Here you'll find 16 crystals of space group Pmmn. For each, the formation energy and maximum zone-centre phonon frequency without LO shift were calculated with PET-MAD-S 1.6 in UPET.

```
crystal	formation energy (eV/atom)	max. phonon at Γ, no LO shift (cm⁻¹)
CaCdF4	-3.40	396.19
ScTiN2	-2.12	592.29
TaNbN2	-1.12	558.42
ScInN2	-1.07	593.84
HfTiC2	-1.06	674.89
Ag2BrF	-0.85	205.57
Zr2SiC	-0.79	568.91
Hf2SiC	-0.75	588.33
Ti2SiC	-0.69	662.61
Ta2SiC	-0.44	718.56
Au3Pb	-0.01	133.12
Ag3Sn	0.03	150.59
Cu2AgSn	0.07	186.94
CuAg2Sn	0.08	169.03
TiV	0.14	249.54
RuC2	0.48	1410.01
```

There is no clear connection between the maximum zone-centre phonon frequency without LO shift and the formation energy for these crystals. Here the formation energy doesn't follow a steady trend as one element moves down its group: Ti2SiC −0.69 eV/atom, Zr2SiC −0.79 eV/atom, Hf2SiC −0.75 eV/atom.